## Films that contain titanium: density of states near the Fermi level and work function

All entries are calculated values: the density of states near the Fermi level and work function of 10 films that contain titanium, computed with LDA using SIESTA. Prior to these calculations, all structures were relaxed with PBE.

```
crystal,crystal structure,film,DOS within 0.2 eV of the Fermi level (states/eV per atom),work function (eV)
TiTaO4(010),Cmmm,3.4 Å,0.392,5.55
TiSiGe(100),Fdd2,6.2 Å,0.778,4.09
TiVC2(10-10),R-3m,3.5 Å,0.423,3.95
TiSi(010),Pnma,9.1 Å,0.595,3.92
ZrTiSi2(100),Pmn2_1,5.6 Å,0.557,3.87
TiB(001),Pnma,6.8 Å,0.832,3.49
MgZr2TiBi2(100),Immm,4.2 Å,1.195,3.47
TiWN(11-20),P3m1,7.5 Å,0.676,3.37
Ti6CN5(001),Cmmm,6.4 Å,0.394,3.21
TiN(110),rock salt,7.5 Å,0.512,3.14
```

Within this set, the density of states near the Fermi level gives no useful indication of the work function. The mean work function is 3.24 eV for the 3 crystals that contain nitrogen and 4.05 eV for all other crystals in the table.